Calculated densities of states near the Fermi level for crystals that contain silicon

Below are densities of states near the Fermi level of 16 crystals that contain silicon. None of the values is measured. They were computed in GPAW 26.7.0 with PBEsol. Before these calculations, each structure was relaxed with r2SCAN. The mean atomic mass column needs no calculation. The formula alone fixes it.

| crystal | DOS within 0.2 eV of the Fermi level (states/eV per atom) | mean atomic mass (u) |
|---|---|---|
| Si2Ge2PbC (Imm2) | 0.03 | 70.11 |
| Si5GeC4 (Imm2) | 0.08 | 26.11 |
| Be2Si (antifluorite) | 0.12 | 15.37 |
| ZrHf2TiSi4 (Pm) | 0.27 | 76.05 |
| PtSi (wurtzite) | 0.32 | 111.58 |
| HfTiSiGe (P2_1/m) | 0.39 | 81.77 |
| Zr2TiPtSi4 (Pm) | 0.43 | 67.22 |
| Ti2PdPtSi4 (Pm) | 0.44 | 63.70 |
| HfTi2IrSi4 (Pm) | 0.50 | 72.35 |
| Zr2HfWSi4 (Pm) | 0.50 | 82.14 |
| Ti5Si3Ge2 (P2/m) | 0.56 | 46.88 |
| ZrTiV2Si4 (Pm) | 0.68 | 44.16 |
| Hf3Si2 (P4/mbm) | 0.69 | 118.33 |
| Ti2V2Si3Ge (Pm) | 0.70 | 44.31 |
| PtWMoSi3 (Amm2) | 0.70 | 93.19 |
| V6SiAs (Pm-3) | 1.07 | 51.08 |

There is no clear pattern between the mean atomic mass and the density of states near the Fermi level in this data. No crystal here exceeds V6SiAs in density of states near the Fermi level, at 1.07 states/eV per atom. None falls below Si2Ge2PbC, at 0.03 states/eV per atom.